**Effective electron mass, density and volume per atom of crystals that contain strontium**

Here are 11 crystals that contain strontium, and for each one we've got the effective electron mass, density and volume per atom, computed with rSCAN using VASP 6.6.1.

```
crystal,structure,electron mass (mₑ),density (g/cm³),volume per atom (Å³)
SrHfO3,I4/mcm,0.615,7.71,13.53
SrSn3Te4,Pm-3m,0.129,5.85,33.87
NaSr2AsI2,P-6m2,0.250,4.06,35.93
Sr2NbAlO6,P4/mmm,0.422,5.34,12.17
RbSr2AsI2,P-6m2,0.273,4.11,39.73
Sr2HfSnO6,I4/m,0.395,7.05,13.39
BaSrHf2O6,Fm-3m,0.483,7.99,14.09
BaSrH3NO6,P-6,2.916,3.85,12.16
KSr2AsI2,P-6m2,0.264,3.91,38.45
SrSnO3,I4/mcm,0.303,6.37,13.26
SrTiO3,cubic perovskite,0.599,5.11,11.93
```

BaSrH3NO6 has the largest effective electron mass here, 2.916 mₑ. At the other end is SrSn3Te4, with 0.129 mₑ. Crystals with a larger volume per atom mostly have a smaller effective electron mass. One exception is SrHfO3 against Sr2NbAlO6: SrHfO3 has the larger volume per atom (13.53 Å³ versus 12.17 Å³), but its effective electron mass is larger, 0.615 mₑ versus 0.422 mₑ. Look at NaSr2AsI2 0.250 mₑ, KSr2AsI2 0.264 mₑ, RbSr2AsI2 0.273 mₑ. Only one element changes, going down the group, and effective electron mass goes up steadily.